Listed here are 8 crystals that contain aluminium with their formation energy, minimum optical phonon frequency and maximum zone-centre phonon frequency without LO shift, calculated with r2SCAN in VASP.

| crystal | structure | formation energy (eV/atom) | min. optical phonon at Γ (cm⁻¹) | max. phonon at Γ, no LO shift (cm⁻¹) |
|---|---|---|---|---|
| Al4SbAs2P | P-42m | -0.52 | 92.96 | 400.6 |
| AlGaBi2 | R3m | -0.01 | 35.82 | 288.9 |
| Al3B2As3P2 | R3m | -0.26 | 61.83 | 743.3 |
| Al3InAs4 | I-42m | -0.57 | 84.25 | 374.3 |
| V2Al | I4/mmm | -0.23 | 276.55 | 356.1 |
| Al3Bi2As | P3m1 | -0.14 | 34.80 | 348.1 |
| Al2CoRh | P4/mmm | -0.87 | 177.21 | 433.5 |
| CaAlSbO | P6_3mc | -1.82 | 57.45 | 785.3 |

There is a tendency for the formation energy to decrease as the maximum zone-centre phonon frequency without LO shift increases. Compare Al3B2As3P2 and Al3InAs4. The maximum zone-centre phonon frequency without LO shift is 743.3 cm⁻¹ for Al3B2As3P2 and 374.3 cm⁻¹ for Al3InAs4. The formation energy of Al3B2As3P2, -0.26 eV/atom, is nevertheless higher than that of Al3InAs4, -0.57 eV/atom.